# Table of minimum direct gap, ionisation energy and electron affinity for sheets that contain hafnium

Using r2SCAN in GPAW, we calculate the minimum direct gap, ionisation energy and electron affinity for each of 9 sheets that contain hafnium. The table shows the values. These calculations start from structures that we relax beforehand with PBE+D3(BJ).

```
crystal                        form  minimum direct gap (eV)  ionisation energy (eV)  electron affinity (eV)
HfTeS     parallel, S over a hollow                    0.819                    5.45                     5.2
Hf2TiSe6               single layer                    0.831                    5.57                     5.3
HfSe2                      5 layers                    1.698                    5.78                     5.1
HfSnSe4                    2 layers                    1.225                    6.06                     5.3
HfSn3Se8               single layer                    0.955                    6.11                     5.8
Hf2TiS6                single layer                    0.828                    6.44                     5.6
HfS2                       2 layers                    2.354                    6.64                     5.2
ZrHfS4                     2 layers                    1.365                    6.67                     5.3
HfO2                   single layer                    5.657                    8.29                     2.9
```

HfTeS gives the lowest ionisation energy we find in this table, 5.45 eV, while HfO2 gives the highest ionisation energy, 8.29 eV. Crystals with a higher ionisation energy mostly have a larger minimum direct gap as well. Hf2TiS6 and HfSe2 go against this tendency. The ionisation energy of Hf2TiS6 is higher (6.44 eV against 5.78 eV), yet its minimum direct gap is smaller (0.828 eV against 1.698 eV). The 4 crystals that contain selenium have a mean ionisation energy of 5.88 eV, the others one of 6.70 eV.